## Films that contain indium compared by mean nearest-neighbour distance and surface energy

Calculations with PET-OMat-S in UPET supplied the mean nearest-neighbour distance and surface energy shown for the 9 films that contain indium in this table.

| crystal | crystal structure | film | mean nearest-neighbour distance (Å) | surface energy (J/m²) |
|---|---|---|---|---|
| Sc2InNi2(100) | P4/mbm | 3.5 Å | 2.49 | 1.4 |
| InP(10-10) | wurtzite | 14.6 Å | 2.55 | 0.5 |
| Ga2InP3(11-20) | P3m1 | 5.9 Å | 2.39 | 0.7 |
| InTl(11-20) | R-3m | 10.4 Å | 3.29 | 0.3 |
| MgTiIn2N4(11-20) | P-6m2 | 8.8 Å | 2.03 | 1.2 |
| Ga2In3As2P3(11-20) | R3m | 4.1 Å | 2.44 | 0.4 |
| Al2In3Sb4As(11-20) | R3m | 6.7 Å | 2.70 | 0.4 |
| Al2In3Sb3As2(100) | Imm2 | 4.4 Å | 2.61 | 0.4 |
| InAgSe2(11-20) | P3m1 | 8.6 Å | 2.58 | 0.1 |

As a rule, though with exceptions, a crystal whose mean nearest-neighbour distance is larger has a lower surface energy. Compare Sc2InNi2(100) with Ga2InP3(11-20). The former has the larger mean nearest-neighbour distance, 2.49 Å against 2.39 Å, but its surface energy is higher, 1.4 J/m² against 0.7 J/m². InP(10-10) and Ga2In3As2P3(11-20) likewise run against the tendency, since InP(10-10) combines the larger mean nearest-neighbour distance of the two, 2.55 Å versus 2.44 Å, with a surface energy of 0.5 J/m² that is higher than the 0.4 J/m² found for Ga2In3As2P3(11-20). At 3.29 Å, the mean nearest-neighbour distance of InTl(11-20) is the largest listed, whereas that of MgTiIn2N4(11-20), at 2.03 Å, is the smallest.